## Crystals that contain zinc: calculated elastic constant C13 and volume per atom

Table 1 lists the elastic constant C13 and volume per atom of 13 crystals that contain zinc. I calculated all values with PET-OMat-S in UPET.

| crystal | structure | C13 (GPa) | volume per atom (Å³) |
|---|---|---|---|
| Mg2ZnTeSe2 | P-3m1 | 34.8 | 22.3 |
| MgZnTe2 | P-4m2 | 31.4 | 32.0 |
| Mn3Zn2In | P4/mmm | 74.9 | 14.9 |
| ZnIn2S4 | P-42m | 32.4 | 24.8 |
| ZnS | P4_2/mnm | 43.8 | 21.2 |
| LaZn2AlAs | P4/nmm | 52.4 | 20.7 |
| Zn4CdSe3S2 | R3m | 33.6 | 23.4 |
| Mn3Zn2Co6Sb | P-3m1 | 80.4 | 12.1 |
| NbZn2Ni9 | P4/mmm | 151.1 | 11.7 |
| MnZnS2 | P-3m1 | 46.1 | 17.2 |
| Mg4ZnCdAs4 | P-4m2 | 36.5 | 21.1 |
| ZnCd2SeS2 | P3m1 | 34.8 | 25.3 |
| ZnInAsSe | R3m | 28.3 | 26.9 |

The elastic constant C13 ranges from 28.3 GPa for ZnInAsSe to 151.1 GPa for NbZn2Ni9. I observe a general tendency for the volume per atom to be smaller in crystals whose elastic constant C13 is higher, with some exceptions. I find a departure from this tendency in ZnCd2SeS2 and Zn4CdSe3S2. The elastic constant C13 is 34.8 GPa for ZnCd2SeS2 and 33.6 GPa for Zn4CdSe3S2, so it is higher for ZnCd2SeS2, yet the volume per atom of ZnCd2SeS2, 25.3 Å³, is larger than the 23.4 Å³ of Zn4CdSe3S2.